### Crystals of space group R3: calculated formation energy, mean nearest-neighbour distance and band gap

For 18 crystals of space group R3, the formation energy, mean nearest-neighbour distance and band gap were calculated with PBE+D3(BJ). The program used was VASP. The table below shows the results. A band gap from PBE+D3(BJ) is usually smaller than the measured band gap of the same crystal. Whether each of these crystals can be made is not something this kind of calculation can tell. Some of them exist only on paper.

```
crystal    formation energy (eV/atom)  mean nearest-neighbour distance (Å)  band gap (eV)
YBiI6                         -1.2702                                3.031            2.8
LaYI6                         -1.7866                                3.040            2.7
YSbI6                         -1.2121                                3.019            2.5
LaAsI6                        -1.1554                                2.916            2.4
BiSbI6                        -0.7276                                3.041            2.1
ScSbI6                        -1.1304                                2.901            2.1
ZnCdP2O6                      -1.4708                                1.681            1.5
CdPO3                         -1.4553                                1.699            1.4
CdGeBr6                       -0.8190                                2.551            1.3
GaIn3O6                       -1.6887                                2.064            1.3
SnP2S6                        -0.3918                                2.094            1.2
AlGa2InS6                     -0.7716                                2.395            1.0
PbSb2O6                       -1.2406                                2.065            1.0
Zn2GeSnS6                     -0.4575                                2.403            0.2
InBP2                          0.2424                                2.048            0.0
InBSb2                         0.3869                                2.269            0.0
TaNbH2S6                      -0.5434                                1.964            0.0
Pt3Se4S2                      -0.3988                                2.462            0.0
```

The table shows a tendency for the formation energy to decrease as the band gap increases. Some crystals do not fit this tendency. Compare BiSbI6 and PbSb2O6. BiSbI6 has the larger band gap, 2.1 eV against 1.0 eV. Its formation energy, however, is higher: -0.7276 eV/atom against -1.2406 eV/atom. The mean band gap is 2.4 eV for the 6 crystals that contain iodine and 0.7 eV for the crystals that do not.